For this report, 17 crystals that contain calcium were studied. Their entropy at 298 K, elastic constant C12 and heat capacity at 300 K, as calculated with PET-OMAD-S in UPET, are shown in the table.

```
crystal      structure  entropy at 298 K (J/(K·mol of atoms))  C12 (GPa)  isobaric heat capacity at 300 K (J/(K·mol of atoms))
CaMg2N2          P-3m1                                   17.6         69                                                  20.0
Ca2Ge     antifluorite                                   37.0         16                                                  24.7
CaSe         rock salt                                   35.3         16                                                  24.3
CaO          rock salt                                   20.7         56                                                  21.6
NaCaP            P-62m                                   30.6         25                                                  24.0
CaZn2P2          P-3m1                                   30.0         40                                                  23.2
CaTl3       Cu3Au type                                   54.6         30                                                  26.1
CaWO4           I4_1/a                                   21.9         70                                                  19.2
CaRu2As2        I4/mmm                                   31.6         72                                                  23.7
CaGe2        CdI2 type                                   37.0         39                                                  24.1
Ca2Si     antifluorite                                   32.5         21                                                  24.1
CaF2          fluorite                                   23.2         42                                                  22.6
CaGaGeH           P3m1                                   27.7         46                                                  20.3
CaMgO2            R-3m                                   17.6         79                                                  20.5
CaMoS4          I4_1/a                                   33.4         33                                                  23.0
CaCd2As2         P-3m1                                   40.3         42                                                  24.6
CaGaSiH           P3m1                                   24.0         44                                                  19.3
```

- Crystals with a higher entropy at 298 K mostly have a higher heat capacity at 300 K as well, although this is a tendency and not a strict rule.
- CaMoS4 and NaCaP go against this tendency. CaMoS4 has the higher entropy at 298 K of the two (33.4 J/(K·mol of atoms) against 30.6 J/(K·mol of atoms)), but its heat capacity at 300 K (23.0 J/(K·mol of atoms)) is lower than that of NaCaP (24.0 J/(K·mol of atoms)).
- Taking only the 3 crystals that contain oxygen, the mean heat capacity at 300 K comes out as 20.4 J/(K·mol of atoms), compared with 23.1 J/(K·mol of atoms) for the remaining ones.